**Point defects in crystals that contain zinc, calculated change in volume per atom and distance to the site's neighbours**

We calculated the change in volume per atom and distance to the site's neighbours of 15 point defects in crystals that contain zinc with MACE-MPA-0, using MACE. The results are collected in the table.

```
crystal,crystal structure,defect,change in volume (%),mean distance to neighbours (Å)
MgZn2O3,Cm,"Ni-doped, cell of 36 atoms",-0.25,1.99
MgZnO2,Cm,16.7% N,1.82,2.02
ZnSnO3,C2/m,16.7% N,0.75,2.07
MgZn5O6,R3,"Mn-doped, cell of 24 atoms",1.20,2.08
ZnGeO3,R3c,"S-doped, cell of 40 atoms",3.63,2.23
Cu2ZnSnS4,I-4,"Mo-doped, cell of 32 atoms",0.95,2.33
ZnCd2HgS4,P3m1,6.25% As,1.19,2.57
ZnSe,wurtzite,"Mg-doped, cell of 36 atoms",0.75,2.58
Zn2Cd5S7,R3m,4.76% As,0.69,2.58
ZnCuSe2,R3m,"In-doped, cell of 28 atoms",3.01,2.65
ZnTe,zinc blende,"Al-doped, cell of 32 atoms",-0.47,2.67
Mg2ZnS3,Immm,"Ag-doped, cell of 30 atoms",2.32,2.71
Zn2SeS,P3m1,"25% I, +1% biaxial strain in the (0001) plane",2.42,2.77
ZnCdHgTe3,P3m1,"In-doped, cell of 24 atoms",0.53,2.86
Zn2TeSe,P-4m2,"I-doped, cell of 32 atoms",0.66,2.88
```

The change in volume per atom was largest for S-doped ZnGeO3 (3.63 %) and smallest for Al-doped ZnTe (−0.47 %). We found no clear connection between the distance to the site's neighbours and the change in volume per atom of these crystals. Ni-doped MgZn2O3 and MgZnO2 with 16.7% N were close in distance to the site's neighbours, at 1.99 Å and 2.02 Å, yet far apart in change in volume per atom, at −0.25 % and 1.82 %. We split the table into the 3 crystals that contain tellurium and the rest. Their mean changes in volume per atom were 0.24 % and 1.54 %.